All gap between filled and empty levels and maximum atomic spin moment values in the following table come from PBEsol calculations in GPAW. The table covers 16 point defects in crystals that contain yttrium.

```
crystal   crystal structure                                            defect  gap between filled and empty levels (eV)  max. spin moment of an atom (μB)
LuYTa2O8                 P2                        Ti-doped, cell of 24 atoms                                      0.00                              0.08
YAl3O6                   R3                        Hf-doped, cell of 40 atoms                                      0.00                              0.45
YAlO3                  R-3c                                            25% Cd                                      0.00                              0.10
YIO                       –                  F-doped, sheet, cell of 24 atoms                                      0.00                              0.05
Y2TaNbO8                 P2  Ta-on-Y antisite (site 2 of 2), cell of 24 atoms                                      0.00                              0.46
LaYAl2O6                R32                       Y vacancy, cell of 39 atoms                                      0.00                              0.16
LaYO3                  P3m1                       Y vacancy, cell of 29 atoms                                      0.03                              0.22
YNbO4                  P2/c                         W-doped, cell of 24 atoms                                      0.06                              0.59
YCuO2                  R-3m                                            25% Cd                                      0.09                              0.12
YTaO4                  P2/c                        As-doped, cell of 24 atoms                                      0.17                              0.24
Y2TeO6                  R-3                  H interstitial, cell of 37 atoms                                      0.21                              0.22
YScTa2O8                 P2                  Y interstitial, cell of 25 atoms                                      0.22                              0.31
LaYNb2O8                 C2        Nb vacancy (site 2 of 2), cell of 23 atoms                                      0.53                              0.27
LuYF6                 Fm-3m                  Y interstitial, cell of 33 atoms                                      0.69                              0.21
Y2PF3                  Cmmm                         C-doped, cell of 24 atoms                                      0.80                              0.22
LaYH2O4                  Pm                  H interstitial, cell of 33 atoms                                      0.98                              0.17
```

Among the 3 crystals that contain aluminium, the gap between filled and empty levels averages 0.00 eV. The remaining crystals average 0.29 eV. Gap between filled and empty levels does not follow maximum atomic spin moment here in any way I can make out.